Table of minimum direct gap and effective hole mass: crystals of space group P3m1 that contain nitrogen

We calculated the minimum direct gap and effective hole mass of 15 crystals of space group P3m1 that contain nitrogen with r2SCAN, using GPAW. The results are collected in the table. The calculations used structures that had first been relaxed with PBEsol.

```
crystal    minimum direct gap (eV)  hole mass (mₑ)
YGa4BN6                      2.164            1.12
YAlN2                        2.953            1.95
YScGaN3                      2.229            0.68
ScAlInN3                     2.733            0.71
ScGaN2                       2.807            2.53
AlBN2                        5.558            0.80
ScAl2InN4                    2.129            0.77
YScAlN3                      1.932            0.44
YScN2                        2.197            0.46
AlGa2N3                      2.968            0.48
AlBAsN                       0.795            0.30
AlB3P2N2                     0.948            0.36
InAlN2                       1.368            0.49
InBN2                        1.093            0.43
Ga4InBN6                     1.166            0.65
```

No crystal in the table exceeds the minimum direct gap of AlBN2, which is 5.558 eV, and none falls below that of AlBAsN, which is 0.795 eV. On the whole, a larger minimum direct gap goes together with a larger effective hole mass in this table. The tendency does not hold for AlGa2N3 and YGa4BN6. With 2.968 eV against 2.164 eV, AlGa2N3 has the larger minimum direct gap, but with 0.48 mₑ against 1.12 mₑ, its effective hole mass is smaller. YAlN2 and AlGa2N3 have nearly the same minimum direct gap (2.953 eV and 2.968 eV) but clearly different effective hole mass (1.95 mₑ and 0.48 mₑ).